## Surface energy, ionisation energy, minimum direct gap and electron affinity across films that contain titanium

Surface energy, ionisation energy, minimum direct gap and electron affinity, calculated with PBEsol in VASP, for 9 films that contain titanium. Values are below.

| crystal | crystal structure | film | surface energy (J/m²) | ionisation energy (eV) | minimum direct gap (eV) | electron affinity (eV) |
|---|---|---|---|---|---|---|
| TiSiC2(11-20) | P3m1 | 4.9 Å | 2.2 | 4.301 | 0.5 | 3.87 |
| TiNiSn(110) | half-Heusler | 4.1 Å | 1.9 | 4.345 | 0.4 | 4.17 |
| TiPtGe(110) | half-Heusler | 12.5 Å | 2.2 | 4.362 | 0.2 | 4.20 |
| TiO2(001) | rutile | 7.4 Å | 1.8 | 5.698 | 1.6 | 4.16 |
| TiAg4S4(100) | I-42m | 5.9 Å | 0.5 | 5.862 | 1.4 | 4.55 |
| Li2TiO3(010) | Immm | 3.9 Å | 0.6 | 6.051 | 3.5 | 2.71 |
| La2MgTiO6(11-20) | R-3 | 11.1 Å | 1.1 | 6.060 | 3.2 | 2.90 |
| KLaTi2O6(100) | I-42m | 10.9 Å | 0.9 | 6.213 | 2.4 | 3.81 |
| HfTiO4(110) | Pmc2_1 | 7.1 Å | 0.5 | 7.584 | 3.5 | 4.05 |

The 5 crystals that contain oxygen average 1.0 J/m² in surface energy. The others average 1.7 J/m². Where the surface energy is higher, the ionisation energy is mostly lower. Not all pairs follow. For KLaTi2O6(100), surface energy is 0.9 J/m² and ionisation energy is 6.213 eV. For TiAg4S4(100), surface energy is 0.5 J/m² and ionisation energy is 5.862 eV. So the higher surface energy comes with the higher ionisation energy here.